### Data set: mean nearest-neighbour distance and surface energy of films with (10-10) faces that contain palladium

The data set covers 9 films with (10-10) faces that contain palladium. For each of them the mean nearest-neighbour distance and surface energy were calculated in MACE with MACE-MPA-0, and the results are listed in the table.

```
crystal          crystal structure    film  mean nearest-neighbour distance (Å)  surface energy (J/m²)
Pd2Si(10-10)                 P-62m   5.7 Å                                 2.42                   1.40
Co2Pd(10-10)             CdI2 type  11.4 Å                                 2.44                   1.81
Pd6SiGe2(10-10)              P-62m  17.4 Å                                 2.51                   1.23
NiPd(10-10)                   R-3m   5.4 Å                                 2.51                   1.65
FePd(10-10)                   R-3m   5.5 Å                                 2.55                   1.61
MnPdGe(10-10)                P-62m   4.1 Å                                 2.59                   1.17
Pd2Te3(10-10)                  R-3   8.1 Å                                 2.64                   0.43
CuPd3Sn4(10-10)              P-3m1  10.7 Å                                 2.69                   0.73
PdSb(10-10)              NiAs type   3.6 Å                                 2.69                   0.53
```

Across the table, crystals with a larger mean nearest-neighbour distance tend to have a lower surface energy, although the trend is not strict. One departure from this trend is NiPd(10-10): its mean nearest-neighbour distance of 2.51 Å is larger than that of Pd2Si(10-10) (2.42 Å), yet its surface energy, 1.65 J/m², is higher than the 1.40 J/m² of Pd2Si(10-10). The surface energy is highest for Co2Pd(10-10), with 1.81 J/m², and lowest for Pd2Te3(10-10), with 0.43 J/m².